**Films that contain bromine: minimum direct gap, ionisation energy and electron affinity**

The table lists the minimum direct gap, ionisation energy and electron affinity of 6 films that contain bromine. All values were calculated with HSE06 in VASP. The crystal structures had been relaxed beforehand with a different method, LDA.

```
crystal,crystal structure,film,minimum direct gap (eV),ionisation energy (eV),electron affinity (eV)
BaSrCuBrO2(11-20),R3m,6.1 Å,2.7,4.040,1.4
Zn2AsBr(11-20),R3m,8.1 Å,2.1,5.681,3.6
K2BrCl(11-20),R-3m,8.8 Å,5.3,6.539,1.2
Y3C2Br(11-20),P-3m1,7.2 Å,1.0,2.837,1.8
Ge2Sn2Br(0001),–,"14 Å, H-capped, Br at the surface",0.3,5.735,5.5
Li5Br2Cl3(11-20),R-3m,5.4 Å,5.4,6.920,1.5
```

As a rule, a larger electron affinity goes with a smaller minimum direct gap in this table. Zn2AsBr(11-20) and Y3C2Br(11-20) form an exception. Zn2AsBr(11-20) has the larger electron affinity of the two, with 3.6 eV against 1.8 eV. Its minimum direct gap, however, is larger, with 2.1 eV against 1.0 eV. Among these crystals, the minimum direct gap is largest for Li5Br2Cl3(11-20) (5.4 eV). It is smallest for Ge2Sn2Br(0001) (0.3 eV).